For 12 crystals of 5 elements I computed the band gaps using r2SCAN+D3(BJ) as implemented in VASP. The values are collected below. The geometries come from an earlier relaxation with PBE+D3(BJ). The column with mean atomic mass is taken from the formula, not from any calculation.

```
crystal	band gap (eV)	mean atomic mass (u)
NaH4C3N3O4 (P-1)	5.07	11.3
CuH4C5SN3 (P2_1)	1.47	14.4
Al2B2SbAsN2 (Pmm2)	0.45	37.5
Al2AsPSe4S4 (P2)	1.57	50.3
Al2AsPSe4S4 (P-4)	1.54	50.3
AlGaIn4Se3S3 (Cm)	1.71	74.1
AlGa2In3Se4S2 (Cm)	1.16	74.2
AlGaIn2Te2Se2 (Pm)	0.64	92.4
Bi2Sb2TeSe3S2 (Pm)	0.27	109.0
In2SbAsTe5Se (Pm)	0.00	114.3
Bi2Sb2Te2Se3S (Pm)	0.29	118.6
Bi3SbTe3SeS2 (Cm)	0.75	127.5
```

Where the band gap is larger, the mean atomic mass tends to be lower, with some exceptions. AlGaIn4Se3S3 does not fit this: its band gap is larger than that of CuH4C5SN3 (1.71 eV against 1.47 eV), yet its mean atomic mass is higher (74.1 u against 14.4 u). Averaged over the 5 crystals that contain antimony, the band gap is 0.35 eV. For the rest it is 1.88 eV.